# Minimum direct gap and ionisation energy in a set of films with (11-20) faces

The table below lists the minimum direct gap and ionisation energy of 11 films with (11-20) faces, all of which were calculated with BLYP in SIESTA. For the structures, I used geometries that had been relaxed earlier with PBEsol.

\begin{tabular}{lrrrr}
\hline
crystal & crystal structure & film & minimum direct gap (eV) & ionisation energy (eV) \\
\hline
RhF3(11-20) & R-3c & 4.9 Å & 0.28 & 6.74 \\
SnGeSiC(11-20) & R3m & 7.5 Å & 0.30 & 4.12 \\
Li2NbBiO6(11-20) & R-3 & 5.2 Å & 1.19 & 6.47 \\
GaInAs2(11-20) & P3m1 & 6.2 Å & 1.32 & 4.89 \\
GaAlAs2(11-20) & R3m & 12.0 Å & 1.33 & 4.82 \\
ScAlN2(11-20) & R-3m & 9.1 Å & 1.36 & 3.34 \\
Ga3SbAsP(11-20) & P3m1 & 4.1 Å & 1.77 & 4.74 \\
ScInO3(11-20) & R3c & 8.1 Å & 2.12 & 6.22 \\
MgCdSeS(11-20) & P3m1 & 4.2 Å & 3.01 & 6.07 \\
ZnTe(11-20) & wurtzite & 4.3 Å & 3.16 & 5.23 \\
LuYO3(11-20) & P3m1 & 3.6 Å & 3.30 & 4.27 \\
\hline
\end{tabular}

The minimum direct gap does not follow the ionisation energy in any obvious pattern across this set of crystals.